Table of formation energies for crystals that contain vanadium

The formation energies given here for 7 crystals that contain vanadium are calculated values (PBEsol, VASP). The column of mean atomic masses follows from the formulas and requires no calculation of the crystals.

| crystal | formation energy (eV/atom) | mean atomic mass (u) |
|---|---|---|
| Ba2VAsO6 (Amm2) | -2.31 | 49.65 |
| TaVBe2Ga2 (P-6m2) | -0.14 | 64.89 |
| TiVO4 (Pc) | -2.78 | 27.13 |
| V2MnSi (Heusler) | -0.29 | 46.23 |
| Nb3VC2N2 (Cm) | -0.77 | 47.71 |
| Ca2TiVO6 (P4/mmm) | -3.02 | 27.50 |
| Ti2Nb2VN5 (I4mm) | -1.49 | 40.25 |

With some exceptions, the crystals with a higher mean atomic mass are also those with a higher formation energy. Although the mean atomic mass of Ba2VAsO6 (49.65 u) is higher than that of V2MnSi (46.23 u), the formation energy of Ba2VAsO6 (-2.31 eV/atom) is lower than that of V2MnSi (-0.29 eV/atom).